Crystals of space group Cm: Young's modulus, longitudinal speed of sound and mean nearest-neighbour distance

Table 1 lists the Young's modulus, longitudinal speed of sound and mean nearest-neighbour distance of 9 crystals of space group Cm, calculated at the PET-MAD-S 1.6 level with UPET 0.3.1.

| crystal | Young's modulus (GPa) | longitudinal speed of sound (km/s) | mean nearest-neighbour distance (Å) |
|---|---|---|---|
| Si9GeC4 | 222 | 9.0 | 1.946 |
| Nb2V2N5 | 337 | 7.9 | 2.010 |
| Zr3Hf3CN5 | 397 | 6.6 | 2.268 |
| MoAsP | 228 | 6.1 | 2.476 |
| Al2In3Sb2P3 | 76 | 4.7 | 2.491 |
| SiGe3Sn2 | 78 | 4.4 | 2.496 |
| Zn3Hg5Se4S4 | 47 | 3.4 | 2.498 |
| PtGe4Te3Se2 | 34 | 3.0 | 2.704 |
| Rb2K2Se3S3 | 22 | 3.0 | 2.665 |

Across the table, longitudinal speed of sound and mean nearest-neighbour distance broadly move in opposite directions. Separating the 3 crystals that contain selenium from the rest gives mean longitudinal speeds of sound of 3.1 km/s and 6.5 km/s, respectively. Not all of these crystals are necessarily accessible, since calculations of this kind do not address whether they can be made, and some exist only on paper.